Computed minimum direct gap, mean nearest-neighbour distance and surface energy for a set of films with (10-10) faces

Calculated values (r2SCAN, the unnamed code) of the minimum direct gap, mean nearest-neighbour distance and surface energy for 8 films with (10-10) faces follow.

```json
[
  {"crystal": "Sc2InN3(10-10)", "crystal structure": "P-3m1", "film": "14.0 Å", "minimum direct gap (eV)": 0.55, "mean nearest-neighbour distance (Å)": 2.151, "surface energy (J/m²)": 3.051},
  {"crystal": "MgZnO2(10-10)", "crystal structure": "R-3m", "film": "5.2 Å", "minimum direct gap (eV)": 1.03, "mean nearest-neighbour distance (Å)": 1.911, "surface energy (J/m²)": 1.925},
  {"crystal": "InN(10-10)", "crystal structure": "wurtzite", "film": "6.2 Å", "minimum direct gap (eV)": 0.78, "mean nearest-neighbour distance (Å)": 2.070, "surface energy (J/m²)": 1.350},
  {"crystal": "GaAs(10-10)", "crystal structure": "wurtzite", "film": "14.0 Å", "minimum direct gap (eV)": 1.26, "mean nearest-neighbour distance (Å)": 2.423, "surface energy (J/m²)": 0.619},
  {"crystal": "AlAs(10-10)", "crystal structure": "wurtzite", "film": "3.5 Å", "minimum direct gap (eV)": 2.95, "mean nearest-neighbour distance (Å)": 2.385, "surface energy (J/m²)": 0.612},
  {"crystal": "CdS(10-10)", "crystal structure": "wurtzite", "film": "14.6 Å", "minimum direct gap (eV)": 1.79, "mean nearest-neighbour distance (Å)": 2.499, "surface energy (J/m²)": 0.425},
  {"crystal": "In2S3(10-10)", "crystal structure": "R-3c", "film": "7.6 Å", "minimum direct gap (eV)": 1.92, "mean nearest-neighbour distance (Å)": 2.477, "surface energy (J/m²)": 0.332},
  {"crystal": "CdSe(10-10)", "crystal structure": "wurtzite", "film": "3.8 Å", "minimum direct gap (eV)": 2.13, "mean nearest-neighbour distance (Å)": 2.578, "surface energy (J/m²)": 0.288}
]
```

As a rule, a larger mean nearest-neighbour distance goes with a lower surface energy, though not in every case. Sc2InN3(10-10) goes against this: its mean nearest-neighbour distance is larger than that of MgZnO2(10-10) (2.151 Å against 1.911 Å), yet its surface energy is higher (3.051 J/m² against 1.925 J/m²).